Crystals of four elements and their mean nearest-neighbour distance and density of states near the Fermi level

We report the mean nearest-neighbour distance and density of states near the Fermi level of 8 crystals of four elements. The values were obtained from LDA calculations in Quantum ESPRESSO 7.5. The mean atomic mass follows from the formula alone and does not come from the calculations.

| crystal | mean atomic mass (u) | mean nearest-neighbour distance (Å) | DOS within 0.2 eV of the Fermi level (states/eV per atom) |
|---|---|---|---|
| Sr2CrMoO6 (P4/mmm) | 42 | 2.0524 | 0.40 |
| La2AlRuO6 (Fm-3m) | 50 | 2.0272 | 0.41 |
| BaSrNb2O6 (Fm-3m) | 51 | 2.1761 | 0.24 |
| Nb4Al2CN (P-3m1) | 56 | 2.3184 | 0.39 |
| SnGeSiC (P3m1) | 58 | 2.1788 | 0.21 |
| TiWCN (P3m1) | 64 | 2.1440 | 0.54 |
| Fe3CoNiPd (Amm2) | 65 | 2.4500 | 0.94 |
| Zr2Hf2C3N (R3m) | 74 | 2.2679 | 0.16 |

Fe3CoNiPd shows the highest density of states near the Fermi level, 0.94 states/eV per atom. At the other end, Zr2Hf2C3N has the lowest density of states near the Fermi level, 0.16 states/eV per atom. No consistent trend connects the mean nearest-neighbour distance with the density of states near the Fermi level in this table.